In this section we turn to 6 crystals that contain ruthenium, whose volume per atom and bulk modulus were calculated with optB86b-vdW using VASP and are set out in the table below. The mean atomic mass in the table is not a result of the calculations but follows directly from the chemical formula.

```
crystal      structure  volume per atom (Å³)  bulk modulus (GPa)  mean atomic mass (u)
Ru3GaC           Pm-3m                12.841              263.23                  77.0
AlRu2Si         P4/mmm                12.892              239.24                  64.3
ZrRu3C           Pm-3m                13.521              275.31                  81.3
Ru2P      antifluorite                14.079              256.56                  77.7
Al2Ru     antifluorite                16.634              130.57                  51.7
Sc4Al3Ru         Im-3m                18.246               97.56                  45.2
```

A tendency can be seen between the two properties, in that a higher mean atomic mass usually comes with a higher bulk modulus. A departure from this tendency is seen for Ru2P and Ru3GaC. Of the two, Ru2P has the higher mean atomic mass, 77.7 u compared with 77.0 u, whereas its bulk modulus, 256.56 GPa, is lower than the 263.23 GPa of Ru3GaC. Among these crystals the bulk modulus is highest for ZrRu3C, at 275.31 GPa, and lowest for Sc4Al3Ru, at 97.56 GPa.